Calculated surface energy, mean nearest-neighbour distance, density of states near the Fermi level and work function are tabulated for 7 films with (100) faces. Calculations were done with AM05 in SIESTA.

| crystal | crystal structure | film | surface energy (J/m²) | mean nearest-neighbour distance (Å) | DOS within 0.2 eV of the Fermi level (states/eV per atom) | work function (eV) |
|---|---|---|---|---|---|---|
| HfPtSi2(100) | Pmn2_1 | 6.2 Å | 1.44 | 2.525 | 0.4 | 4.25 |
| Y2AlNi2(100) | Immm | 4.1 Å | 1.62 | 2.491 | 1.0 | 2.90 |
| LaNi2Ge2(100) | I4/mmm | 6.2 Å | 1.61 | 2.459 | 0.7 | 3.49 |
| La2Bi(100) | I4/mmm | 4.6 Å | 0.94 | 3.291 | 2.1 | 2.05 |
| ZnAl4Cu(100) | I422 | 9.3 Å | 1.38 | 2.506 | 0.4 | 3.96 |
| WO2(100) | rutile | 15.0 Å | 1.63 | 1.940 | 0.2 | 5.79 |
| InNi2Sb(100) | Pmn2_1 | 3.8 Å | 1.19 | 2.487 | 0.8 | 4.11 |

A tendency is seen: as the surface energy rises, the mean nearest-neighbour distance mostly falls. Against this trend, the mean nearest-neighbour distance of HfPtSi2(100) (2.525 Å) is larger than that of InNi2Sb(100) (2.487 Å), even though the surface energy of HfPtSi2(100) (1.44 J/m²) is higher than that of InNi2Sb(100) (1.19 J/m²). The surface energy of Y2AlNi2(100) (1.62 J/m²) is close to that of WO2(100) (1.63 J/m²). Their mean nearest-neighbour distance, however, is 2.491 Å and 1.940 Å respectively. WO2(100) has the highest surface energy in the table, at 1.63 J/m². La2Bi(100) has the lowest, at 0.94 J/m².